### Minimum direct gap and formation energy across crystals of space group I4/m

We ran r2SCAN calculations in VASP on 13 crystals of space group I4/m, and the table shows the resulting minimum direct gap and formation energy.

| crystal | minimum direct gap (eV) | formation energy (eV/atom) |
|---|---|---|
| Sr2ZrHfO6 | 4.5 | -3.6905 |
| Rb2KScF6 | 7.6 | -3.5813 |
| SrTiO3 | 3.3 | -3.3238 |
| BaTiO3 | 3.0 | -3.2900 |
| Sr2ZrSnO6 | 4.8 | -3.0899 |
| Ba2NbBiO6 | 2.6 | -2.7459 |
| Sr2NbBiO6 | 2.5 | -2.7058 |
| Sr2ZnMoO6 | 2.8 | -2.6347 |
| Sr2GaSbO6 | 2.2 | -2.5207 |
| Ca5TeSe4 | 2.8 | -2.2202 |
| ZrSnPb2O6 | 2.9 | -2.1955 |
| Mg5TeSe4 | 2.3 | -1.3416 |
| CdPb4Te5 | 1.4 | -0.4794 |

The minimum direct gap and the formation energy broadly move in opposite directions here, with a larger minimum direct gap typically paired with a lower formation energy. ZrSnPb2O6 and Sr2NbBiO6 break the pattern: ZrSnPb2O6 has the larger minimum direct gap of the two (2.9 eV versus 2.5 eV), and still its formation energy (-2.1955 eV/atom) is higher than that of Sr2NbBiO6 (-2.7058 eV/atom).